### A table of density and volume per atom for crystals that contain sodium

The table lists the density and volume per atom of 9 crystals that contain sodium, which I calculated with PBE in VASP 6.6.1. I list the mean atomic mass for reference. It comes from the formula, not from the calculations.

```json
[
  {"crystal": "NaS7 (Fm-3m)", "density (g/cm³)": 3.1, "mean atomic mass (u)": 30.93, "volume per atom (Å³)": 16.5},
  {"crystal": "NaHfO (P6_3/mmc)", "density (g/cm³)": 6.3, "mean atomic mass (u)": 72.49, "volume per atom (Å³)": 19.1},
  {"crystal": "NaS5 (P6/mmm)", "density (g/cm³)": 2.5, "mean atomic mass (u)": 30.55, "volume per atom (Å³)": 20.6},
  {"crystal": "Na2BrF (P4/mmm)", "density (g/cm³)": 2.8, "mean atomic mass (u)": 36.22, "volume per atom (Å³)": 21.5},
  {"crystal": "Na2Pd (antifluorite)", "density (g/cm³)": 3.1, "mean atomic mass (u)": 50.80, "volume per atom (Å³)": 27.4},
  {"crystal": "NaSc (P2_13)", "density (g/cm³)": 2.0, "mean atomic mass (u)": 33.97, "volume per atom (Å³)": 28.5},
  {"crystal": "Na4Sb (Im-3m)", "density (g/cm³)": 1.8, "mean atomic mass (u)": 42.74, "volume per atom (Å³)": 38.6},
  {"crystal": "KNa3Ge (Pm-3m)", "density (g/cm³)": 1.5, "mean atomic mass (u)": 36.14, "volume per atom (Å³)": 38.9},
  {"crystal": "BaNa3 (Cu3Au type)", "density (g/cm³)": 1.8, "mean atomic mass (u)": 51.58, "volume per atom (Å³)": 46.6}
]
```

Crystals with a larger volume per atom mostly have a lower density. An exception to this tendency: Na2Pd has a volume per atom of 27.4 Å³, above the 20.6 Å³ of NaS5, but its density (3.1 g/cm³) is higher than that of NaS5 (2.5 g/cm³).

Although each atom of Na2Pd takes up more room than in NaS5, Na2Pd has the higher density. This is because its mean atomic mass is larger (50.80 u against 30.55 u). At the top of the range in volume per atom is BaNa3 with 46.6 Å³, at the bottom NaS7 with 16.5 Å³. PBE usually gives volumes slightly larger than measured ones, and so densities that are slightly too low.